### Crystals of 5 elements: minimum direct gaps

Below are minimum direct gaps for 14 crystals of 5 elements. These are calculated values, obtained with HSE06@PBE in GPAW. Relaxation of the structures was done earlier with PBEsol, not with the method used here. Mean atomic mass comes from the chemical formula, not from the calculations.

| crystal | structure | minimum direct gap (eV) | mean atomic mass (u) |
|---|---|---|---|
| Cs3LiIBrCl2 | P4/mmm | 4.441 | 85.4 |
| La3Y3TaNbO14 | P1 | 5.171 | 53.7 |
| NaZnSiHO4 | P2_12_12_1 | 5.415 | 22.7 |
| Cs4H4Se3SO16 | P1 | 5.758 | 37.9 |
| CaLiNbPbO6 | F-43m | 3.872 | 44.3 |
| Ba3TaGa3Si2O14 | P321 | 5.878 | 47.1 |
| BaLi2MgP2O8 | P-3m1 | 6.766 | 26.1 |
| KSrCO3F | P-6m2 | 5.998 | 29.4 |
| K2BaMgP2O8 | P-3m1 | 7.505 | 30.7 |
| BaLaPbPO6 | F-43m | 4.486 | 61.0 |
| Cs2Zr2Au2PN3 | Fmm2 | 1.238 | 91.5 |
| SnH5CBr3N2 | Amm2 | 1.375 | 33.6 |
| BaSrZrPbO6 | F-43m | 4.263 | 61.9 |
| K2SnPbIBr5 | Pmmm | 1.026 | 93.1 |

K2BaMgP2O8 and K2SnPbIBr5 mark the two ends of the minimum direct gap range. The value is 7.505 eV for K2BaMgP2O8 and 1.026 eV for K2SnPbIBr5. The minimum direct gap and the mean atomic mass tend to move in opposite directions in this table. The tendency does not hold for La3Y3TaNbO14 and SnH5CBr3N2. Here La3Y3TaNbO14 has the larger minimum direct gap, 5.171 eV against 1.375 eV, but a higher mean atomic mass, 53.7 u against 33.6 u.